## Calculated minimum direct gap, density and mean nearest-neighbour distance of crystals of three elements

The table below lists the calculated minimum direct gap, density and mean nearest-neighbour distance of 7 crystals of three elements, obtained with WC in SIESTA. Unlike the other columns, the mean atomic mass comes from the chemical formula, not from the calculations.

| crystal | structure | minimum direct gap (eV) | mean atomic mass (u) | density (g/cm³) | mean nearest-neighbour distance (Å) |
|---|---|---|---|---|---|
| KSbF6 | P4_2/mcm | 4.452 | 34.36 | 3.24 | 2.0252 |
| Pb4TeSe3 | Cmmm | 0.215 | 149.16 | 8.19 | 3.0842 |
| GaAl3As4 | R3m | 1.162 | 56.29 | 4.02 | 2.4713 |
| GaAlSb2 | P3m1 | 0.152 | 85.06 | 4.81 | 2.6693 |
| CsLaCl4 | R-3m | 4.130 | 68.94 | 3.51 | 2.9314 |
| Sc2InN3 | I4/mmm | 0.477 | 41.13 | 5.79 | 2.2176 |
| Si3SnO8 | Fmm2 | 3.312 | 27.58 | 2.27 | 1.6429 |

As a rule, though not without exceptions, a higher density goes with a smaller minimum direct gap in this table. Against the tendency, KSbF6 combines a higher density than Si3SnO8 (3.24 g/cm³ against 2.27 g/cm³) with a minimum direct gap that is larger (4.452 eV against 3.312 eV). Of all entries, KSbF6 shows the largest minimum direct gap (4.452 eV), while GaAlSb2 shows the smallest (0.152 eV).